Calculated values of electron affinity and ionisation energy for 13 sheets that contain germanium follow. Method: PBEsol. Program: VASP.

| crystal | electron affinity (eV) | ionisation energy (eV) |
|---|---|---|
| MoGeTe3 | 4.6 | 4.625 |
| GeBi2Te2Se2 | 5.0 | 4.994 |
| Ge5P6C | 5.0 | 5.648 |
| Ge3Se2S4 | 5.7 | 5.697 |
| GeBiSbS4 | 5.0 | 5.743 |
| CdGeI6 | 5.6 | 6.061 |
| Ge3Sb2O9 | 2.4 | 6.429 |
| GeSn2S6 | 5.4 | 6.602 |
| CdGeBr6 | 5.3 | 6.921 |
| CdGeBr2Cl4 | 5.1 | 7.321 |
| HgGeCl6 | 4.9 | 7.444 |
| ZnGeCl6 | 5.0 | 7.642 |
| CdGeCl6 | 5.0 | 7.668 |

Across these crystals, electron affinity and ionisation energy vary without a clear connection.